The following table gives calculated values for 8 crystals of space group P-3m1. The formation energy, volume per atom, basal-plane lattice thermal conductivity at 300 K and effective hole mass were computed with r2SCAN, and all runs were performed with VASP.

```
crystal     formation energy (eV/atom)  volume per atom (Å³)  basal-plane lattice thermal conductivity at 300 K (W/(m K))  hole mass (mₑ)
NaLi2LaBi2                       -0.88                25.898                                                            4            0.27
Y3Sc2InN6                        -1.71                13.244                                                           11            0.64
Sc2Ga3InN6                       -0.80                10.633                                                            7            0.75
KIrS2                            -0.87                20.398                                                           26            0.96
Ca2MgSe3                         -2.01                24.205                                                            5            0.45
LiIrS2                           -0.91                15.858                                                           19            0.76
Ca2MgS3                          -2.17                21.213                                                            8            0.56
NaLi2LaP2                        -1.11                19.065                                                            4            0.48
```

Sc2Ga3InN6 and LiIrS2 have nearly the same effective hole mass (0.75 mₑ and 0.76 mₑ) but clearly different values of basal-plane lattice thermal conductivity at 300 K (7 W/(m K) and 19 W/(m K)). On the whole, effective hole mass and basal-plane lattice thermal conductivity at 300 K move in the same direction across the table, although individual crystals depart from this.

This does not hold for Sc2Ga3InN6 and Y3Sc2InN6. The effective hole mass is 0.75 mₑ for Sc2Ga3InN6 and 0.64 mₑ for Y3Sc2InN6, while the basal-plane lattice thermal conductivity at 300 K is 7 W/(m K) and 11 W/(m K), so the basal-plane lattice thermal conductivity at 300 K of Sc2Ga3InN6 is lower. The 3 crystals that contain sulfur have a mean basal-plane lattice thermal conductivity at 300 K of 18 W/(m K), compared with 6 W/(m K) for the others.